## Calculated bulk modulus, Poisson's ratio, shear modulus and volume per atom for crystals of space group Cm that contain oxygen

Calculations with PET-OMat-S in UPET gave the bulk modulus, Poisson's ratio, shear modulus and volume per atom of 10 crystals of space group Cm that contain oxygen shown in the table.

\begin{tabular}{lrrrr}
\hline
crystal & bulk modulus (GPa) & Poisson's ratio & shear modulus (GPa) & volume per atom (Å³) \\
\hline
TaVP2O10 & 57.8 & 0.265 & 32.2 & 13.01 \\
NaLiNbO2 & 72.3 & 0.293 & 34.7 & 12.99 \\
MnCdO2 & 97.3 & 0.393 & 22.5 & 15.57 \\
Mn2ZnCd3O6 & 99.5 & 0.388 & 24.0 & 15.23 \\
Ta2NbPO10 & 129.4 & 0.272 & 69.6 & 11.92 \\
TiTaNb2O8 & 161.3 & 0.355 & 51.9 & 13.63 \\
TaAl2SbO8 & 173.2 & 0.306 & 77.4 & 12.13 \\
IrRuW2O10 & 187.1 & 0.300 & 86.2 & 13.51 \\
Ta3SbN4O4 & 209.0 & 0.346 & 71.9 & 13.81 \\
Ta3NbN4O4 & 220.6 & 0.361 & 67.7 & 13.81 \\
\hline
\end{tabular}

Poisson's ratio: maximum 0.393 for MnCdO2, minimum 0.265 for TaVP2O10. In most cases, the larger the volume per atom, the higher the Poisson's ratio. TaVP2O10 and TaAl2SbO8 do not follow this tendency. The volume per atom of TaVP2O10 is larger (13.01 Å³ vs. 12.13 Å³), yet its Poisson's ratio is lower than that of TaAl2SbO8 (0.265 vs. 0.306).